# Films with (0001) faces: minimum direct gap, mean nearest-neighbour distance and electron affinity

The table lists minimum direct gap, mean nearest-neighbour distance and electron affinity for 9 films with (0001) faces, calculated with PBE in Quantum ESPRESSO.

| crystal | crystal structure | film | minimum direct gap (eV) | mean nearest-neighbour distance (Å) | electron affinity (eV) |
|---|---|---|---|---|---|
| MgSiO3(0001) | R-3 | 9.2 Å | 4.1 | 1.8235 | 1.167 |
| Al2O3(0001) | R-3c | 17.5 Å | 4.8 | 1.8416 | 1.748 |
| Sc2O3(0001) | P-3m1 | 5.5 Å | 3.9 | 2.1292 | 3.127 |
| ScInO3(0001) | R-3 | 14.5 Å | 2.8 | 2.0790 | 3.279 |
| LaI3(0001) | P6_3/m | 9.2 Å | 2.1 | 3.2264 | 3.751 |
| Si3N4(0001) | – | 7 Å, N at the surface | 1.9 | 1.6877 | 3.882 |
| Si15As2N18(0001) | – | 7 Å, As at the surface | 1.3 | 1.7996 | 4.171 |
| Ga2O3(0001) | R-3c | 9.1 Å | 2.7 | 1.8992 | 4.205 |
| ZnSnO3(0001) | R-3 | 4.8 Å | 2.4 | 1.9503 | 4.340 |

Of all entries, ZnSnO3(0001) shows the largest electron affinity (4.340 eV) and MgSiO3(0001) the smallest (1.167 eV). Minimum direct gap and electron affinity tend to move in opposite directions here. Crystals with a larger minimum direct gap mostly show a smaller electron affinity. Ga2O3(0001) and LaI3(0001) do not follow this tendency. Ga2O3(0001) has the larger minimum direct gap (2.7 eV against 2.1 eV), but its electron affinity is larger (4.205 eV against 3.751 eV).